What follows is a table of surface energy and mean nearest-neighbour distance for 16 films with (10-10) faces, computed with UPET 0.3.1 at the PET-MAD-S 1.6 level.

```json
[
  {"crystal": "Mg(10-10)", "crystal structure": "hcp", "film": "22.0 Å", "surface energy (J/m²)": 0.689, "mean nearest-neighbour distance (Å)": 3.1504},
  {"crystal": "ZrHf(10-10)", "crystal structure": "R-3m", "film": "6.4 Å", "surface energy (J/m²)": 1.865, "mean nearest-neighbour distance (Å)": 2.9930},
  {"crystal": "ScAgGe(10-10)", "crystal structure": "P-62m", "film": "3.9 Å", "surface energy (J/m²)": 1.381, "mean nearest-neighbour distance (Å)": 2.6602},
  {"crystal": "GaSb(10-10)", "crystal structure": "wurtzite", "film": "3.7 Å", "surface energy (J/m²)": 0.416, "mean nearest-neighbour distance (Å)": 2.6243},
  {"crystal": "Ti2Ga(10-10)", "crystal structure": "P6_3/mmc", "film": "7.8 Å", "surface energy (J/m²)": 2.288, "mean nearest-neighbour distance (Å)": 2.6173},
  {"crystal": "NiSb(10-10)", "crystal structure": "NiAs type", "film": "10.2 Å", "surface energy (J/m²)": 0.946, "mean nearest-neighbour distance (Å)": 2.5313},
  {"crystal": "GaAs(10-10)", "crystal structure": "wurtzite", "film": "14.1 Å", "surface energy (J/m²)": 0.591, "mean nearest-neighbour distance (Å)": 2.4278},
  {"crystal": "Pd2Si(10-10)", "crystal structure": "P-62m", "film": "11.2 Å", "surface energy (J/m²)": 1.623, "mean nearest-neighbour distance (Å)": 2.4244},
  {"crystal": "ThNa2F6(10-10)", "crystal structure": "P-62m", "film": "5.2 Å", "surface energy (J/m²)": 0.403, "mean nearest-neighbour distance (Å)": 2.2444},
  {"crystal": "NbC(10-10)", "crystal structure": "P6_3/mmc", "film": "12.8 Å", "surface energy (J/m²)": 2.315, "mean nearest-neighbour distance (Å)": 2.1189},
  {"crystal": "TaNb2C3(10-10)", "crystal structure": "P-3m1", "film": "8.2 Å", "surface energy (J/m²)": 3.497, "mean nearest-neighbour distance (Å)": 2.0909},
  {"crystal": "Ta2NbC3(10-10)", "crystal structure": "P-3m1", "film": "5.5 Å", "surface energy (J/m²)": 3.604, "mean nearest-neighbour distance (Å)": 2.0383},
  {"crystal": "Ta2WN3(10-10)", "crystal structure": "P-62m", "film": "4.5 Å", "surface energy (J/m²)": 3.066, "mean nearest-neighbour distance (Å)": 1.9749},
  {"crystal": "Ga2InN3(10-10)", "crystal structure": "P-3m1", "film": "10.7 Å", "surface energy (J/m²)": 1.603, "mean nearest-neighbour distance (Å)": 1.9424},
  {"crystal": "WN(10-10)", "crystal structure": "wurtzite", "film": "5.1 Å", "surface energy (J/m²)": 0.664, "mean nearest-neighbour distance (Å)": 1.9031},
  {"crystal": "ZnO(10-10)", "crystal structure": "wurtzite", "film": "8.5 Å", "surface energy (J/m²)": 1.090, "mean nearest-neighbour distance (Å)": 1.8971}
]
```

No clear trend connects the mean nearest-neighbour distance with the surface energy here. The mean nearest-neighbour distance ranges from 1.8971 Å for ZnO(10-10) up to 3.1504 Å for Mg(10-10).